The table lists the effective electron mass and band gap of 9 crystals that contain tungsten, calculated with optB88-vdW in CP2K. Before these calculations, the structures had been relaxed with PBE+D3(BJ). The mean atomic mass is determined by the formula and requires no calculation.

| crystal | structure | electron mass (mₑ) | band gap (eV) | mean atomic mass (u) |
|---|---|---|---|---|
| W2TeSe3 | Pmm2 | 0.62 | 0.82 | 122.03 |
| WMo3S8 | P-6m2 | 0.61 | 0.78 | 60.68 |
| WMoS4 | Pmma | 0.60 | 0.76 | 68.01 |
| W2TeSe3 | P2_1/m | 0.58 | 0.71 | 122.03 |
| WMoS4 | P-6m2 | 0.56 | 0.81 | 68.01 |
| W4Te3S5 | Cm | 0.53 | 0.68 | 106.54 |
| WMoTe2Se2 | P3m1 | 0.48 | 0.66 | 115.49 |
| W2Te3Se | P-6m2 | 0.46 | 0.40 | 138.24 |
| W2TeS3 | Imm2 | 0.45 | 0.37 | 98.58 |

The effective electron mass is largest for W2TeSe3 (Pmm2), at 0.62 mₑ, and smallest for W2TeS3, at 0.45 mₑ. Where the band gap is larger, the effective electron mass is mostly larger too. Contrary to this tendency, the effective electron mass of WMoS4 (P-6m2) (0.56 mₑ) is smaller than that of WMoS4 (Pmma) (0.60 mₑ), even though the band gap of WMoS4 (P-6m2) (0.81 eV) is larger than that of WMoS4 (Pmma) (0.76 eV).